For 9 crystals of space group I4/mmm that contain fluorine, the volume per atom and density were calculated with MACE-MPA-0+D3(BJ). The calculations were performed with MACE, and the results are collected in the table. The column for the mean atomic mass contains no calculated results, since this quantity is determined by the formula.

```
crystal,volume per atom (Å³),density (g/cm³),mean atomic mass (u)
SnF4,13.96,4.632,38.94
Na2MnF4,14.97,2.803,25.27
PbF4,16.11,5.837,56.64
K2MnF4,17.08,2.905,29.88
NbCrF6,17.87,3.007,32.36
Rb2MnF4,18.60,3.850,43.12
HgF,19.81,9.203,109.79
Cs2MnF4,20.55,4.580,56.68
Cs2CdF4,21.70,4.965,64.89
```

The volume per atom is largest for Cs2CdF4 (21.70 Å³) and smallest for SnF4 (13.96 Å³). The mean atomic masses and volumes per atom in the table are broadly correlated: crystals with a higher mean atomic mass mostly show a larger volume per atom. One deviation from the trend is found when SnF4 is compared with K2MnF4: with a higher mean atomic mass (38.94 u against 29.88 u), SnF4 nevertheless has a volume per atom that is smaller (13.96 Å³ against 17.08 Å³).